Crystals that contain magnesium: Young's modulus, Poisson's ratio and transverse speed of sound

This table collects calculated values for 6 crystals that contain magnesium. The properties shown are Young's modulus, Poisson's ratio and transverse speed of sound, and every value comes from revPBE+D3 calculations in SIESTA.

```
crystal,Young's modulus (GPa),Poisson's ratio,transverse speed of sound (km/s)
MgHg2Te2Se (P3m1),25.61,0.4056,1.18
MgCd2Te2Se (P3m1),27.58,0.3917,1.40
MgZn2Te2Se (P3m1),40.30,0.3539,1.77
MgSiAs2 (I-42d),67.81,0.3207,2.68
MgF2 (Pbcn),111.34,0.2893,3.77
MgSiN2 (I-42d),251.61,0.2608,5.66
```

If we sort the crystals by transverse speed of sound, they stand in exactly the same order as when we sort them by Young's modulus. There is no exception in this table. Among these crystals, the transverse speed of sound is highest for MgSiN2, where it reaches 5.66 km/s. It is lowest for MgHg2Te2Se, at 1.18 km/s.